Results for crystals that contain titanium: c-axis Drude plasma energy, volume per atom, c-axis phonon-limited resistivity at 300 K and c-axis product of resistivity and mean free path

The table below lists the c-axis Drude plasma energy, volume per atom, c-axis phonon-limited resistivity at 300 K and c-axis product of resistivity and mean free path of 7 crystals that contain titanium, as calculated with PBEsol in the unnamed code.

```
crystal   structure  c-axis Drude plasma energy (eV)  volume per atom (Å³)  c-axis phonon-limited resistivity at 300 K (μΩ cm)  c-axis product of resistivity and mean free path (×10⁻¹⁶ Ω m²)
Ti2TaMo3     P4/mmm                             7.22                 15.67                                                  25                                                           5.353
TiAl2Ag       I-4m2                             5.38                 15.96                                                  23                                                           7.424
TiVC2        P4/mmm                             5.62                  9.27                                                  21                                                           8.036
TiTaCN          R3m                             5.41                 10.21                                                  21                                                          12.486
TiAg          P-3m1                             2.98                 16.70                                                  83                                                          15.653
TiTaAlW        P4mm                             2.88                 16.14                                                  53                                                          21.323
TiMoSi4      P4/mmm                             3.45                 13.55                                                  27                                                          21.594
```

Looking at the volume per atom column, TiAg stands at the top with 16.70 Å³, whereas TiVC2, at 9.27 Å³, has the smallest volume per atom of the table. For most pairs of crystals in the table, the one whose c-axis phonon-limited resistivity at 300 K is higher also has the larger volume per atom. The tendency does not hold for TiMoSi4 and TiAl2Ag. Here the crystal with the higher c-axis phonon-limited resistivity at 300 K is TiMoSi4 (27 μΩ cm against 23 μΩ cm), but the volume per atom of TiMoSi4 (13.55 Å³) is smaller than that of TiAl2Ag (15.96 Å³).